## Crystals of space group P1 that contain lead: density, volume per atom and band gap

Below are density, volume per atom and band gap of 6 crystals of space group P1 that contain lead. All values were calculated with r2SCAN in the unnamed code.

```
crystal       density (g/cm³)  volume per atom (Å³)  band gap (eV)
KNaLi6Pb2O8               5.0                11.939           2.00
Pb2BiSb3S6O6              6.0                19.482           0.84
PbBiSbS3O3                6.3                19.912           0.80
La12Mg2InPb               6.2                33.916           0.00
PtPb3P2                   9.5                25.598           0.00
SiGe2Pb                   6.1                26.024           0.00
```

Crystals with a higher density mostly have a smaller band gap, with some exceptions. PbBiSbS3O3 and SiGe2Pb go against this: PbBiSbS3O3 has the higher density (6.3 g/cm³ against 6.1 g/cm³) but the larger band gap (0.80 eV against 0.00 eV). For the 3 crystals that contain oxygen, mean density is 5.8 g/cm³. For all others it is 7.3 g/cm³.